Minimum direct gap and effective electron mass for crystals that contain silicon

The table below lists the minimum direct gap and effective electron mass of 10 crystals that contain silicon, calculated with PBE+D3(BJ) in VASP. Before these calculations, all structures had been relaxed with PBE.

| crystal | structure | minimum direct gap (eV) | electron mass (mₑ) |
|---|---|---|---|
| Si4SnC5 | P3m1 | 2.19 | 0.348 |
| Si4SnC5 | I-4m2 | 1.23 | 0.300 |
| Si5SnC6 | P31m | 2.47 | 0.397 |
| Si3Ge3N8 | Pm | 3.01 | 0.360 |
| Si3N4 | P6_3/m | 4.44 | 0.502 |
| SiCO4 | C222_1 | 6.26 | 0.568 |
| Si3Ge3N8 | R3 | 2.91 | 0.333 |
| SiO2 | Pna2_1 | 5.64 | 0.550 |
| SnSiO4 | C222_1 | 2.96 | 0.569 |
| Zn4SiGeSn2O12 | R3 | 1.47 | 0.206 |

Among these crystals, the largest effective electron mass belongs to SnSiO4, at 0.569 mₑ, and the smallest to Zn4SiGeSn2O12, at 0.206 mₑ. On the whole, the effective electron mass follows the minimum direct gap, with a larger minimum direct gap usually accompanied by a larger effective electron mass. This does not hold for Si3N4 and SnSiO4. The minimum direct gap of Si3N4 is larger (4.44 eV against 2.96 eV), while its effective electron mass is smaller (0.502 mₑ against 0.569 mₑ). With almost equal minimum direct gap, 3.01 eV for Si3Ge3N8 (Pm) and 2.96 eV for SnSiO4, the two differ clearly in effective electron mass: 0.360 mₑ against 0.569 mₑ. Taking only the 3 crystals that contain germanium, the mean effective electron mass comes to 0.300 mₑ. The remaining crystals give 0.462 mₑ.